## Sheets that contain bromine: electron affinity, band gap and ionisation energy

This brief covers 7 sheets that contain bromine. Their electron affinity, band gap and ionisation energy were calculated with r2SCAN+D3(BJ), run in GPAW.

| crystal | form | electron affinity (eV) | band gap (eV) | ionisation energy (eV) |
|---|---|---|---|---|
| AuBr | single layer | 3.3 | 2.3 | 5.62 |
| ZnCdBr2Cl2 | 2 layers | 3.5 | 4.0 | 7.55 |
| MoTe4Br | 2 layers | 4.0 | 1.2 | 5.14 |
| CdBr2 | 5 layers | 4.0 | 3.6 | 7.56 |
| InBr3 | single layer | 4.1 | 3.6 | 7.65 |
| NbSeSBr2 | single layer | 4.3 | 1.5 | 5.82 |
| ZrBrN | 3 layers | 4.5 | 2.2 | 6.70 |

ZnCdBr2Cl2 has the largest band gap (4.0 eV), while MoTe4Br has the smallest band gap (1.2 eV). As a tendency, a higher ionisation energy goes with a larger band gap. Compare InBr3 with ZnCdBr2Cl2: the ionisation energy is 7.65 eV against 7.55 eV, so higher for InBr3, while the band gap of InBr3 is smaller, 3.6 eV against 4.0 eV.